Calculated mean nearest-neighbour distance, Poisson's ratio, Debye temperature and elastic constant C11 of crystals that contain ruthenium

In the table that follows, 7 crystals that contain ruthenium are listed together with their mean nearest-neighbour distance, Poisson's ratio, Debye temperature and elastic constant C11. These values were not measured but calculated, with PBE in VASP 6.6.1.

```
crystal         structure  mean nearest-neighbour distance (Å)  Poisson's ratio  elastic Debye temperature (K)  C11 (GPa)
Co2RhRu            P4/mmm                                 2.58             0.26                          502.9        433
TaRu3          Cu3Au type                                 2.76             0.30                          419.7        394
CaRuO3   cubic perovskite                                 2.12             0.32                          519.7        305
LiRu2W            Heusler                                 2.62             0.33                          380.5        342
RuMoSi       half-Heusler                                 2.51             0.34                          415.2        284
CoRu2Sn           Heusler                                 2.68             0.35                          341.6        256
RuGe            CsCl type                                 2.63             0.35                          358.4        391
```

The values of the Debye temperature spanned the range between CoRu2Sn, with 341.6 K, and CaRuO3, with 519.7 K. As a tendency, the Debye temperature decreased across the table as the Poisson's ratio increased. One exception was CaRuO3: its Poisson's ratio was higher than that of Co2RhRu (0.32 against 0.26), yet its Debye temperature, 519.7 K, was higher than the 502.9 K of Co2RhRu.